### Worked example: mean nearest-neighbour distance, elastic constant C12 and transverse speed of sound of crystals that contain cobalt

Here 12 crystals that contain cobalt are set out with their mean nearest-neighbour distance, elastic constant C12 and transverse speed of sound. None of these figures is measured: each was computed with PBEsol in the unnamed plane-wave code.

| crystal | mean nearest-neighbour distance (Å) | C12 (GPa) | transverse speed of sound (km/s) |
|---|---|---|---|
| CoAg3 (Cu3Au type) | 2.7849 | 118.2 | 1.9 |
| Ta3Co2Cu (P4/mmm) | 2.6484 | 163.1 | 2.1 |
| CoCu2 (I4/mmm) | 2.4520 | 101.0 | 2.7 |
| Zr2CoAuSn2 (R3m) | 2.6062 | 95.1 | 2.7 |
| Fe2CoSn (F-43m) | 2.5502 | 163.7 | 2.7 |
| TiAlCoCu (P4mm) | 2.4948 | 115.6 | 3.3 |
| TaCo3 (Cu3Au type) | 2.5381 | 202.7 | 3.4 |
| NbCo2 (cubic Laves) | 2.4847 | 189.8 | 3.7 |
| TiCo3Rh3Mo (P4mm) | 2.5372 | 199.2 | 3.8 |
| Al3Co4Si (R3) | 2.3157 | 127.3 | 3.9 |
| CoRu (P4/mmm) | 2.5471 | 140.0 | 4.0 |
| Al4GaCo5 (P4/mmm) | 2.4455 | 144.5 | 4.1 |

Looking down the transverse speed of sound column, the values run from 1.9 km/s for CoAg3 up to 4.1 km/s for Al4GaCo5. Crystals with a higher transverse speed of sound tend, on the whole, to have a smaller mean nearest-neighbour distance. Compare CoRu with CoCu2: CoRu has the higher transverse speed of sound, 4.0 km/s as against 2.7 km/s, and yet its mean nearest-neighbour distance (2.5471 Å) is larger than that of CoCu2 (2.4520 Å).